We calculated the minimum direct gap and lattice parameter a of 7 crystals of space group I-42m that contain selenium with LDA, using GPAW 26.7.0, and the results are collected in the table.

| crystal | minimum direct gap (eV) | a (Å) |
|---|---|---|
| ZnCu2SiSe4 | 0.420 | 5.4422 |
| Mg2AlCuSe4 | 1.459 | 5.6680 |
| Zn2AlAgSe4 | 1.064 | 5.6798 |
| Mg2AlAgSe4 | 1.740 | 5.8665 |
| Al4GeSb2Se | 0.689 | 5.9017 |
| Rb2GaInSe4 | 1.919 | 8.0482 |
| Rb2AlInSe4 | 2.117 | 8.0645 |

The minimum direct gap and the lattice parameter a tend to move together. A larger minimum direct gap usually comes with a larger lattice parameter a, but not in every case. One exception is Mg2AlCuSe4 compared with Al4GeSb2Se. Although the minimum direct gap of Mg2AlCuSe4 is larger, at 1.459 eV against 0.689 eV, its lattice parameter a of 5.6680 Å is smaller than the 5.9017 Å of Al4GeSb2Se. The largest lattice parameter a in the table belongs to Rb2AlInSe4, at 8.0645 Å, and the smallest to ZnCu2SiSe4, at 5.4422 Å.

These results say nothing about whether every crystal here can be made, and some of them exist only on paper.